## Computed formation energy, volume per atom and density of selected crystals of space group P6_3/mmc that contain platinum

The formation energy, volume per atom and density of 17 crystals of space group P6_3/mmc that contain platinum were obtained from PBEsol calculations performed with VASP 6.6.1 and are collected in the table. The mean atomic mass is not a result of the calculations but follows directly from the chemical formula.

| crystal | formation energy (eV/atom) | volume per atom (Å³) | mean atomic mass (u) | density (g/cm³) |
|---|---|---|---|---|
| LiMg2Pt | -0.4811 | 17.474 | 63 | 5.95 |
| Mg2PtSi | -0.6451 | 16.737 | 68 | 6.74 |
| Mg2CdPt | -0.4382 | 19.229 | 89 | 7.69 |
| Mg2PtPb | -0.3864 | 20.378 | 113 | 9.19 |
| Pt2Si3 | -0.5919 | 15.800 | 95 | 9.97 |
| Zn3Pt2 | -0.2268 | 16.829 | 117 | 11.57 |
| Pt2Sn3 | -0.5359 | 21.355 | 149 | 11.61 |
| Cr3Pt | -0.0100 | 12.300 | 88 | 11.85 |
| CoPtSi | -0.4970 | 12.211 | 94 | 12.79 |
| Mn3Pt | -0.2380 | 11.488 | 90 | 13.01 |
| Ag3Pt | 0.0282 | 16.131 | 130 | 13.35 |
| CoCuPt | 0.1246 | 12.676 | 106 | 13.87 |
| In2Pt3 | -0.4853 | 18.528 | 163 | 14.61 |
| PtRu2 | 0.0213 | 13.931 | 132 | 15.78 |
| Pt2Ge | -0.2438 | 15.286 | 154 | 16.76 |
| PdPt2 | 0.1531 | 15.127 | 166 | 18.17 |
| Au2Pt | 0.1474 | 16.594 | 196 | 19.65 |

Of all entries, Au2Pt has the highest density and LiMg2Pt the lowest, with 19.65 g/cm³ and 5.95 g/cm³ respectively. A higher density is, in most cases, accompanied by a higher mean atomic mass. Not every pair fits. For CoCuPt the density is 13.87 g/cm³ and the mean atomic mass is 106 u. For Pt2Sn3 they are 11.61 g/cm³ and 149 u. The mean atomic mass of CoCuPt is lower, although its density is higher. For Pt2Sn3, the mean atomic mass is higher than for CoCuPt, yet the density is lower. This follows from the larger volume per atom of Pt2Sn3, with 21.355 Å³ against 12.676 Å³. Since density equals mean atomic mass divided by volume per atom, the heavier mass is more than compensated. The mean density is 7.39 g/cm³ for the 4 crystals that contain magnesium and 14.08 g/cm³ for those that do not.